# Distance to the site's neighbours and maximum gap near the Fermi level across point defects in crystals that contain bismuth

The table holds calculated distance to the site's neighbours and maximum gap near the Fermi level for 10 point defects in crystals that contain bismuth. All runs used PBE in the unnamed plane-wave code.

| crystal | crystal structure | defect | mean distance to neighbours (Å) | max. gap near the Fermi level (eV) |
|---|---|---|---|---|
| Ti4Bi2O11 | C2/m | Sb-doped, cell of 34 atoms | 2.366 | 2.199 |
| Bi3SbTe6 | – | Mn-doped, sheet, cell of 20 atoms | 2.855 | 0.454 |
| SnBi2Te4 | – | 25% I, sheet | 3.491 | 0.755 |
| InGeBiTe4 | – | Zr-doped, sheet, cell of 28 atoms | 2.952 | 0.315 |
| TlBiTe2 | R-3m | Zn-doped, cell of 28 atoms | 3.262 | 0.247 |
| Na2AgBi3S6 | C2/m | Zn-doped, cell of 24 atoms | 2.654 | 1.093 |
| InBiSe3 | – | Ca-doped, sheet, cell of 35 atoms | 2.951 | 1.179 |
| GaBiO3 | R3c | 16.7% N | 2.110 | 2.093 |
| BiSbTe2Se | P-1 | Cl-doped, cell of 30 atoms | 2.978 | 0.335 |
| Al5BiSb4 | I-4m2 | Se-doped, cell of 50 atoms | 2.634 | 0.781 |

I find the largest maximum gap near the Fermi level for Sb-doped Ti4Bi2O11 (2.199 eV) and the smallest for Zn-doped TlBiTe2 (0.247 eV). The distance to the site's neighbours and the maximum gap near the Fermi level tend to move in opposite directions in this table.

I note an exception in SnBi2Te4 with 25% I and Zr-doped InGeBiTe4. The distance to the site's neighbours is 3.491 Å for SnBi2Te4 with 25% I and 2.952 Å for Zr-doped InGeBiTe4, and the maximum gap near the Fermi level is 0.755 eV and 0.315 eV, so the maximum gap near the Fermi level of SnBi2Te4 with 25% I is larger. The 5 crystals that contain tellurium have a mean maximum gap near the Fermi level of 0.421 eV. The others average 1.469 eV.